**Exercise: volume per atom, band gap and density for a set of crystals of space group I-4**

We begin with a table of 14 crystals of space group I-4, giving the volume per atom, band gap and density of each as calculated with PBEsol in the program SIESTA.

```
crystal     volume per atom (Å³)  band gap (eV)  density (g/cm³)
Hf2SiGeO8                   9.97            4.3              8.1
Lu4GeSnTe2                 36.40            0.2              6.5
ZrHfTi2O8                  10.56            3.1              6.5
SiGeSn2O8                  10.27            1.1              6.3
SiSnPb2P4                  24.09            0.3              5.9
Ga2CdTe4                   31.23            1.0              5.8
InCu2BSe4                  20.78            0.7              5.7
Zr2SiGeO8                  10.15            3.9              5.6
GaCuSiSe4                  23.04            1.4              4.9
In2CuAgS4                  22.55            0.2              4.9
Cu2ZnSnS4                  19.58            0.2              4.7
LiGaSiSe4                  24.50            2.5              4.1
BNO4                        8.05            6.1              3.1
LiSiBO4                     9.48            6.5              2.7
```

The highest density in the table belongs to Hf2SiGeO8, at 8.1 g/cm³, and the lowest to LiSiBO4, at 2.7 g/cm³. Knowing the band gap of a crystal in this table tells us little about its density.